### A table of mean nearest-neighbour distance and surface energy for films that contain tungsten

The 15 films that contain tungsten in the table were treated with PET-MAD-S 1.6 in UPET, and their mean nearest-neighbour distance and surface energy are given as calculated.

| crystal | crystal structure | film | mean nearest-neighbour distance (Å) | surface energy (J/m²) |
|---|---|---|---|---|
| WMo(100) | Cmmm | 4.7 Å | 2.6405 | 4.0 |
| ReW4(100) | C2/m | 12.9 Å | 2.6147 | 3.8 |
| Ta3WMo2(101) | P4/mmm | 12.1 Å | 2.7053 | 3.3 |
| Nb2WMo2(0001) | R-3m | 13.8 Å | 2.6735 | 3.2 |
| WMo3(010) | Immm | 6.7 Å | 2.6710 | 3.1 |
| NbWMo2(010) | Cmm2 | 4.5 Å | 2.5845 | 2.8 |
| NbW(010) | Cmmm | 11.2 Å | 2.7388 | 2.8 |
| TiW(010) | Cmmm | 11.4 Å | 2.6866 | 2.6 |
| WMoC(100) | I-4m2 | 4.3 Å | 2.1247 | 2.3 |
| VWMoSi6(100) | Fmm2 | 6.7 Å | 2.5128 | 2.3 |
| WSi2(110) | I4/mmm | 9.1 Å | 2.5391 | 2.3 |
| WMoN2(11-20) | P-6m2 | 5.7 Å | 2.0866 | 2.1 |
| RuWO4(100) | Cmmm | 10.1 Å | 1.9080 | 1.7 |
| Al4CuW(110) | Cmme | 6.7 Å | 2.5359 | 1.5 |
| WAs2(110) | C2/m | 12.4 Å | 2.5459 | 1.2 |

No crystal in the table exceeds WMo(100) in surface energy, at 4.0 J/m², and none falls below WAs2(110), at 1.2 J/m². Crystals with a higher surface energy tend to have a larger mean nearest-neighbour distance as well.

WMo(100) is an exception: its surface energy is higher than that of NbW(010) (4.0 J/m² against 2.8 J/m²), yet its mean nearest-neighbour distance is smaller (2.6405 Å against 2.7388 Å). Another counterexample concerns ReW4(100) and TiW(010). Although ReW4(100) has the higher surface energy of the two (3.8 J/m² versus 2.6 J/m²), its mean nearest-neighbour distance is smaller (2.6147 Å versus 2.6866 Å).